Computed formation energy, volume per atom and net spin moment per atom across crystals of three elements

Calculations with PBE in VASP gave the formation energy, volume per atom and net spin moment per atom of 11 crystals of three elements, which are listed here. The column of mean atomic mass follows from composition alone.

```
crystal              mean atomic mass (u)  formation energy (eV/atom)  volume per atom (Å³)  net moment per atom (μB)
Hf9FeW4 (P6_3/mmc)                  171.3                      -0.106                 19.77                       0.0
Ba3Mn4Ge16 (I4/mmm)                  78.0                      -0.136                 21.10                       0.4
Y3Mn3Ga (Cmcm)                       71.6                      -0.040                 20.57                       0.0
Y2Fe3Ge5 (Ibam)                      70.8                      -0.477                 16.47                       0.2
LaZn2Co9 (R-3m)                      66.7                       0.041                 13.41                       1.1
LuCr4Si2 (Pnnm)                      62.7                      -0.338                 14.12                       0.0
La2Ni9Si6 (P6/mmm)                   57.3                      -0.503                 15.22                       0.0
Lu2Ni21B6 (Fm-3m)                    56.8                      -0.366                 10.30                       0.0
MgMn4Ge (Pmc2_1)                     52.8                       0.127                 13.77                       0.1
Cu2SnO4 (spinel)                     44.3                      -0.832                 11.78                       0.3
Mn4Be8Pd (I4/mmm)                    30.6                       0.092                 10.15                       0.0
```

MgMn4Ge shows the highest formation energy, 0.127 eV/atom, while Cu2SnO4 shows the lowest formation energy, -0.832 eV/atom. The volume per atom and the formation energy show no clear relation in this table.

Although Lu2Ni21B6 and Mn4Be8Pd differ little in volume per atom, with 10.30 Å³ and 10.15 Å³, the formation energy is -0.366 eV/atom for Lu2Ni21B6 and 0.092 eV/atom for Mn4Be8Pd. Averaged over the 4 crystals that contain manganese, the formation energy is 0.011 eV/atom, against -0.369 eV/atom for the rest.